**Table of band gaps for crystals that contain oxygen**

The following 10 crystals that contain oxygen are shown with band gaps. The calculations used SCAN and were run in VASP 6.6.1. Before these calculations, all crystal structures had been relaxed with PBEsol. The mean atomic mass comes from the chemical formula, not from the calculations.

| crystal | structure | band gap (eV) | mean atomic mass (u) |
|---|---|---|---|
| Ba2NbBiO6 | P4/mmm | 0.0 | 67.3 |
| Sb2O3 | Pccn | 2.3 | 58.3 |
| Ba2ZrNbO6 | P4/mmm | 0.0 | 55.5 |
| ReSnO5 | Amm2 | 0.0 | 55.0 |
| SnO2 | P6_222 | 2.5 | 50.2 |
| GaInO3 | R32 | 2.2 | 46.5 |
| HfSiO4 | F-43m | 5.3 | 45.1 |
| NbVO4 | Pc | 0.0 | 34.6 |
| MgGeO3 | Cm | 0.6 | 29.0 |
| TiAlO3 | P6_3/mmc | 0.0 | 24.6 |

Crystals that contain niobium, 3 of them, have a mean band gap of 0.0 eV. The remaining ones have a mean of 1.8 eV. Sorting these crystals by mean atomic mass gives no clear order in band gap.